Maximum atomic spin moment and gap between filled and empty levels across arsenic-doped crystals

This table covers 6 arsenic-doped crystals. Their maximum atomic spin moment and gap between filled and empty levels were calculated in SIESTA at the PBEsol level. Prior to these calculations, each structure was relaxed using r2SCAN.

| crystal | crystal structure | defect | max. spin moment of an atom (μB) | gap between filled and empty levels (eV) |
|---|---|---|---|---|
| Zn3Al2S6 | R3 | As-doped, cell of 33 atoms | 0.65 | 0.63 |
| MnCN2 | R-3m | As-doped, cell of 32 atoms | 4.47 | 0.61 |
| HgS | P3_221 | As-doped, cell of 24 atoms | 0.55 | 0.11 |
| GaSe | – | As-doped, sheet, cell of 36 atoms | 0.42 | 0.08 |
| Al2Se3 | R3 | As-doped, cell of 40 atoms | 0.11 | 0.00 |
| ZnS | P6_3mc | As-doped, cell of 32 atoms | 0.57 | 0.00 |

As the maximum atomic spin moment rises, the gap between filled and empty levels mostly rises too, though not in every case. Despite a maximum atomic spin moment of 0.57 μB, larger than the 0.42 μB of As-doped GaSe, As-doped ZnS has a gap between filled and empty levels of 0.00 eV, which is smaller than the 0.08 eV of As-doped GaSe.